**Table of computed formation energy, shear modulus and Debye temperature for crystals that contain scandium**

The table below lists the formation energy, shear modulus and Debye temperature of 8 crystals that contain scandium. All values were calculated with PET-OMAD-S in UPET.

```json
[
  {"crystal": "Lu2ScIn9 (P-3m1)", "formation energy (eV/atom)": -0.3675, "shear modulus (GPa)": 22.9, "elastic Debye temperature (K)": 192},
  {"crystal": "Sc4SeS3 (Pm-3m)", "formation energy (eV/atom)": -1.9298, "shear modulus (GPa)": 54.0, "elastic Debye temperature (K)": 458},
  {"crystal": "LaSc2S4I (P4/mmm)", "formation energy (eV/atom)": -1.7271, "shear modulus (GPa)": 12.7, "elastic Debye temperature (K)": 211},
  {"crystal": "YSc2In3N6 (I4mm)", "formation energy (eV/atom)": -0.8861, "shear modulus (GPa)": 108.1, "elastic Debye temperature (K)": 570},
  {"crystal": "ScPb3Se4 (Pm-3m)", "formation energy (eV/atom)": -0.7018, "shear modulus (GPa)": 21.8, "elastic Debye temperature (K)": 188},
  {"crystal": "YSc2N3 (P2/m)", "formation energy (eV/atom)": -1.9648, "shear modulus (GPa)": 143.2, "elastic Debye temperature (K)": 763},
  {"crystal": "Sc2CuAgS4 (I-42m)", "formation energy (eV/atom)": -1.1536, "shear modulus (GPa)": 12.3, "elastic Debye temperature (K)": 220},
  {"crystal": "ScAl3N4 (Cm)", "formation energy (eV/atom)": -1.5052, "shear modulus (GPa)": 77.7, "elastic Debye temperature (K)": 716}
]
```

The highest shear modulus in the table belongs to YSc2N3, with 143.2 GPa. The lowest shear modulus is that of Sc2CuAgS4, with 12.3 GPa. As a rule, though with some deviations, the crystals whose Debye temperature is higher are also those whose shear modulus is higher. One deviation concerns Sc2CuAgS4 and Lu2ScIn9. The Debye temperature is higher for Sc2CuAgS4, at 220 K against 192 K, but the shear modulus of Sc2CuAgS4, 12.3 GPa, is lower than that of Lu2ScIn9, 22.9 GPa.